# Table of mean nearest-neighbour distance and density for crystals of space group Pmm2

Here are 13 crystals of space group Pmm2 with their mean nearest-neighbour distance and density, calculated with SevenNet-l3i5 using SevenNet.

| crystal | mean nearest-neighbour distance (Å) | density (g/cm³) |
|---|---|---|
| Ga4SbAsP2 | 2.4464 | 4.749 |
| Hf2TiCrN4 | 2.1388 | 9.990 |
| Fe4TeSe3 | 2.5018 | 7.502 |
| TiAlCoCu | 2.4538 | 6.209 |
| Zr3SiO8 | 1.9260 | 5.233 |
| Ba2ZrTiO6 | 2.1612 | 5.844 |
| Mg3Ga2Pt3 | 2.6689 | 10.272 |
| Ni4BiAs3 | 2.4597 | 8.699 |
| Co3RhRu4 | 2.5887 | 10.978 |
| Sr2ZrPbO6 | 2.1947 | 6.123 |
| Zn4Te3S | 2.5284 | 5.189 |
| In3As2P | 2.6274 | 5.086 |
| GeSn | 2.6295 | 5.441 |

In terms of density, the range runs from 4.749 g/cm³ for Ga4SbAsP2 up to 10.978 g/cm³ for Co3RhRu4. The density and the mean nearest-neighbour distance don't seem to be related in any clear way here. Zr3SiO8 and Zn4Te3S have nearly the same density (5.233 g/cm³ and 5.189 g/cm³), but clearly different values of the mean nearest-neighbour distance: 1.9260 Å against 2.5284 Å.